### Calculated formation energy and band gap for crystals that contain caesium

SIESTA was used with PBE for all entries. The table holds formation energy and band gap. It covers 11 crystals that contain caesium.

```
crystal,formation energy (eV/atom),band gap (eV)
CsYAg8 (C2/m),0.0395,0.00
Cs2TaAsP (Immm),-0.0905,0.00
CsSrAl7Ge (P4mm),-0.1214,0.00
CsNaCd8As6 (Pmmm),-0.2133,0.00
CsAlH4 (I-4m2),-0.3015,4.58
CsSnI3 (P4/mbm),-1.2202,0.65
Cs2SnPbI6 (P4/mmm),-1.2648,0.84
CsYCdSe3 (Cmcm),-1.4893,2.17
Cs3Rb2I3Br2 (I4/mmm),-2.0173,3.82
Cs2PtF6 (P-3m1),-2.3035,2.51
Cs2SiF6 (Fm-3m),-3.2142,7.16
```

There is an inverse trend here. Where the formation energy is higher, the band gap is mostly smaller. CsAlH4 and CsYCdSe3 break this trend. CsAlH4 has the higher formation energy of the two, -0.3015 eV/atom against -1.4893 eV/atom. Yet its band gap is larger: 4.58 eV against 2.17 eV. Keep one limit in mind. The calculations do not show which crystals can be made. Some exist only in theory.